**Summary of net spin moment per atom and formation energy for crystals of three elements**

This memo collects calculated net spin moment per atom and formation energy for 11 crystals of three elements. The calculations were run with PBEsol in GPAW. The mean atomic mass column follows from the chemical formula and does not depend on the calculations.

| crystal | net moment per atom (μB) | formation energy (eV/atom) | mean atomic mass (u) |
|---|---|---|---|
| TiVO4 (P2_1/c) | 0.167 | −2.7048 | 27.1 |
| CeAuSb2 (P4/nmm) | 0.109 | −0.7221 | 145.2 |
| VInSe4 (P2_1/c) | 0.244 | −0.4430 | 80.3 |
| Fe3CoB4 (Pm) | 0.409 | −0.4285 | 33.7 |
| CaMn2Te3 (P-3m1) | 1.576 | −0.4238 | 88.8 |
| ZrAlFe4 (F-43m) | 0.959 | −0.3402 | 56.9 |
| Co5CuPt2 (P3m1) | 1.114 | 0.0552 | 93.5 |
| MnCoNi6 (R-3m) | 0.998 | 0.0857 | 58.3 |
| CoRhRu (P3m1) | 0.463 | 0.1172 | 87.6 |
| MnFePd (P3m1) | 2.137 | 0.1840 | 72.4 |
| MnAg2Si (Heusler) | 1.017 | 0.2907 | 74.7 |

The formation energy and the net spin moment per atom mostly move in the same direction. A crystal with a higher formation energy usually also has a larger net spin moment per atom. Comparing CoRhRu with CaMn2Te3 shows an exception. The formation energy of CoRhRu is higher (0.1172 eV/atom against −0.4238 eV/atom), while its net spin moment per atom is smaller (0.463 μB against 1.576 μB).